**Crystals that contain rubidium: volume per atom and density**

For 13 crystals that contain rubidium we calculated the volume per atom and density with LDA in the unnamed plane-wave code, and the results are gathered in the table below. The mean atomic mass is not a result of the calculations but follows directly from the chemical formula.

\begin{tabular}{lrrrr}
\hline
crystal & structure & volume per atom (Å³) & mean atomic mass (u) & density (g/cm³) \\
\hline
RbBi & CsCl type & 36.53 & 147 & 6.693 \\
RbCl & rock salt & 32.42 & 60 & 3.097 \\
RbBr & CsCl type & 31.22 & 83 & 4.398 \\
RbAu & CsCl type & 29.68 & 141 & 7.901 \\
Rb3ClO & Pm-3m & 29.31 & 62 & 3.488 \\
RbAuBr3 & cubic perovskite & 28.67 & 104 & 6.048 \\
RbCl & CsCl type & 27.09 & 60 & 3.706 \\
Rb2PdC2 & P-3m1 & 24.36 & 60 & 4.108 \\
RbH & rock salt & 24.27 & 43 & 2.958 \\
Rb2O3 & I-43d & 17.61 & 44 & 4.129 \\
RbCaH3 & cubic perovskite & 17.01 & 26 & 2.510 \\
RbCdCO3F & P-6m2 & 13.75 & 40 & 4.777 \\
RbAsO3 & cubic perovskite & 11.13 & 42 & 6.220 \\
\hline
\end{tabular}

Of all the crystals in the table, RbBi has the largest volume per atom at 36.53 Å³, while RbAsO3 has the smallest at 11.13 Å³. As a rule of thumb for this table, a higher mean atomic mass goes along with a larger volume per atom, though not in every case. One exception to this is RbAuBr3, which has a higher mean atomic mass than RbCl (rock salt) (104 u against 60 u), yet its volume per atom of 28.67 Å³ is smaller than the 32.42 Å³ of RbCl (rock salt). Likewise, RbAsO3 has a higher mean atomic mass than RbCaH3, with 42 u against 26 u, and still its volume per atom of 11.13 Å³ is smaller than the 17.01 Å³ found for RbCaH3. LDA usually gives volumes slightly smaller than measured, and so densities that are slightly too high.